The table below gives density and volume per atom for 8 crystals that contain cadmium, calculated with MACE-MPA-0+D3(BJ) using MACE 0.3.16. The mean atomic mass in the table is not a result of the calculations. It follows directly from the formula.

| crystal | mean atomic mass (u) | density (g/cm³) | volume per atom (Å³) |
|---|---|---|---|
| Cd4Te3Se (Pm) | 113.9 | 5.653 | 33.463 |
| MgZnCd2Te4 (P3m1) | 103.1 | 5.183 | 33.039 |
| Cd3Hg2SeS4 (R3m) | 94.6 | 5.967 | 26.317 |
| CdHgS2 (F-43m) | 94.3 | 6.088 | 25.716 |
| CdGeAs2 (I-42d) | 83.7 | 5.494 | 25.304 |
| MgZn2CdSe4 (Pm) | 72.9 | 4.829 | 25.075 |
| Zn2CdSeS2 (P3m1) | 64.4 | 4.808 | 22.235 |
| ZnCdGeO4 (Pmma) | 44.9 | 6.222 | 11.988 |

The largest volume per atom here is that of Cd4Te3Se, 33.463 Å³, and the smallest is that of ZnCdGeO4, 11.988 Å³. If you rank the crystals by mean atomic mass and then by volume per atom, you get the same list twice.